Calculated volume per atom and density of crystals of space group F222

For 19 crystals of space group F222, the volume per atom and density were obtained from PBEsol calculations in VASP and are collected in the following table. No calculation is involved in the mean atomic mass, which is fixed by the formula of each compound.

```
crystal       volume per atom (Å³)  mean atomic mass (u)  density (g/cm³)
ScSnSbTe4                     31.4                 113.7             6.02
Ta3VSe16I2                    25.5                  96.0             6.24
CdHgAs4                       24.9                 102.1             6.80
GeSn                          22.8                  95.7             6.97
ScTaIn2As2                    18.9                 100.9             8.88
ScVAl2Sb2                     18.6                  65.6             5.84
ZrHfSi2Ge2                    16.7                  78.5             7.81
ScVGe4                        15.8                  64.4             6.75
HfTaSi4                       15.0                  78.6             8.73
ZrMoSi4                       14.7                  49.9             5.64
TiWSi2Ge2                     14.4                  72.2             8.34
TiNbSi4                       14.1                  42.2             4.97
MoSiGe                        14.1                  65.6             7.73
TiTaSi4                       14.1                  56.9             6.71
Na4SeSO8                      13.4                  23.6             2.94
TiVSi4                        13.1                  35.2             4.46
TiNiSi4                       13.0                  36.5             4.66
VMoSi4                        12.9                  43.2             5.55
Zr3Hf3Si2O16                  10.4                  46.7             7.49
```

The highest density in the table is found for ScTaIn2As2 (8.88 g/cm³), and the lowest for Na4SeSO8 (2.94 g/cm³). A higher mean atomic mass is generally accompanied by a higher density, although the trend is not strict. This tendency does not hold for ScSnSbTe4 and TiWSi2Ge2. Although ScSnSbTe4 has the higher mean atomic mass of the two (113.7 u against 72.2 u), its density, 6.02 g/cm³, is lower than that of TiWSi2Ge2, 8.34 g/cm³. Although the atoms of ScSnSbTe4 are heavier, ScSnSbTe4 is less dense than TiWSi2Ge2. This is explained by the larger volume per atom of ScSnSbTe4, 31.4 Å³ against 14.4 Å³, since the density is given by the mean atomic mass divided by the volume per atom. The trend is not followed by Ta3VSe16I2 and MoSiGe either. With 96.0 u, Ta3VSe16I2 has the higher mean atomic mass of the two (compared with 65.6 u for MoSiGe), but its density of 6.24 g/cm³ is lower than that of MoSiGe, 7.73 g/cm³. Despite its heavier atoms, Ta3VSe16I2 is less dense than MoSiGe because its atoms take up more room, with a volume per atom of 25.5 Å³ against 14.1 Å³. As the density is the mean atomic mass divided by the volume per atom, this fully accounts for the result. When the crystals are grouped, the 3 that contain hafnium show a mean density of 8.01 g/cm³, while the remainder show 6.16 g/cm³. A steady increase of the density is observed down the group in the series TiVSi4 4.46 g/cm³, TiNbSi4 4.97 g/cm³, TiTaSi4 6.71 g/cm³.